The table lists the maximum shift of a host atom, defect formation energy and density of states near the Fermi level of 9 tin interstitials in crystals that contain tin. All values were calculated with PBEsol in the unnamed code.

```json
[
  {"crystal": "Li3Ag3Sn2", "crystal structure": "Pmm2", "defect": "Sn interstitial, −1% biaxial strain in the (001) plane, cell of 33 atoms", "max. shift of a host atom (Å)": 2.667, "defect formation energy (eV)": 1.647, "DOS within 0.4 eV of the Fermi level (states/eV per atom)": 0.242},
  {"crystal": "Si3Sn", "crystal structure": "R-3m", "defect": "Sn interstitial, cell of 33 atoms", "max. shift of a host atom (Å)": 2.330, "defect formation energy (eV)": 2.716, "DOS within 0.4 eV of the Fermi level (states/eV per atom)": 0.171},
  {"crystal": "Si2Ge3Sn", "crystal structure": "P3m1", "defect": "Sn interstitial, cell of 25 atoms", "max. shift of a host atom (Å)": 2.161, "defect formation energy (eV)": 2.632, "DOS within 0.4 eV of the Fermi level (states/eV per atom)": 0.278},
  {"crystal": "AuSn4", "crystal structure": "C2/c", "defect": "Sn interstitial, cell of 31 atoms", "max. shift of a host atom (Å)": 2.074, "defect formation energy (eV)": 1.901, "DOS within 0.4 eV of the Fermi level (states/eV per atom)": 0.428},
  {"crystal": "In2Ag9Sn", "crystal structure": "Cmmm", "defect": "Sn interstitial, cell of 25 atoms", "max. shift of a host atom (Å)": 1.414, "defect formation energy (eV)": 2.631, "DOS within 0.4 eV of the Fermi level (states/eV per atom)": 0.278},
  {"crystal": "CoSn2", "crystal structure": "I4/mcm", "defect": "Sn interstitial, cell of 25 atoms", "max. shift of a host atom (Å)": 1.081, "defect formation energy (eV)": 5.469, "DOS within 0.4 eV of the Fermi level (states/eV per atom)": 0.513},
  {"crystal": "YSn3", "crystal structure": "Cu3Au type", "defect": "Sn interstitial, cell of 33 atoms", "max. shift of a host atom (Å)": 0.532, "defect formation energy (eV)": 3.883, "DOS within 0.4 eV of the Fermi level (states/eV per atom)": 0.515},
  {"crystal": "GeSn", "crystal structure": "zinc blende", "defect": "Sn interstitial, cell of 33 atoms", "max. shift of a host atom (Å)": 0.155, "defect formation energy (eV)": 2.728, "DOS within 0.4 eV of the Fermi level (states/eV per atom)": 0.236},
  {"crystal": "Cu6SnO8", "crystal structure": "Fm-3m", "defect": "Sn interstitial, cell of 31 atoms", "max. shift of a host atom (Å)": 0.056, "defect formation energy (eV)": 0.772, "DOS within 0.4 eV of the Fermi level (states/eV per atom)": 0.478}
]
```

The maximum shift of a host atom and the defect formation energy show no clear relation in this table. The defect formation energy is highest for the Sn interstitial in CoSn2, with 5.469 eV. It is lowest for the Sn interstitial in Cu6SnO8, with 0.772 eV.